# Crystals of two elements compared by band gaps

Using the unnamed code at the r2SCAN+D4 level, we computed the band gaps of 16 crystals of two elements. The table collects these results. The column with the mean atomic mass comes straight from the formula, not from the calculations.

| crystal | mean atomic mass (u) | band gap (eV) |
|---|---|---|
| AlN (rock salt) | 20 | 5.6 |
| PbF2 (fluorite) | 82 | 4.9 |
| PbF2 (Pnma) | 82 | 4.8 |
| SnF4 (I4/mmm) | 39 | 4.2 |
| As2O3 (P2_1/c) | 40 | 3.9 |
| SrO (CsCl type) | 52 | 3.3 |
| MnBr2 (Fd-3m) | 72 | 2.5 |
| Rb2S (antifluorite) | 68 | 2.4 |
| TlI (CsCl type) | 166 | 2.1 |
| CaC2 (I4/mmm) | 21 | 1.6 |
| InP (zinc blende) | 73 | 1.1 |
| FeBr3 (R-3) | 74 | 0.9 |
| NaSe (P6_3/mmc) | 51 | 0.8 |
| LaN (rock salt) | 76 | 0.2 |
| NbP (I4_1md) | 62 | 0.0 |
| TiAl3 (I4/mmm) | 32 | 0.0 |

Sorting the crystals by band gap does not bring any order into the mean atomic mass. Split the table into the 3 crystals that contain fluorine and the rest. The mean band gap is 4.6 eV in the first group and 1.9 eV in the second.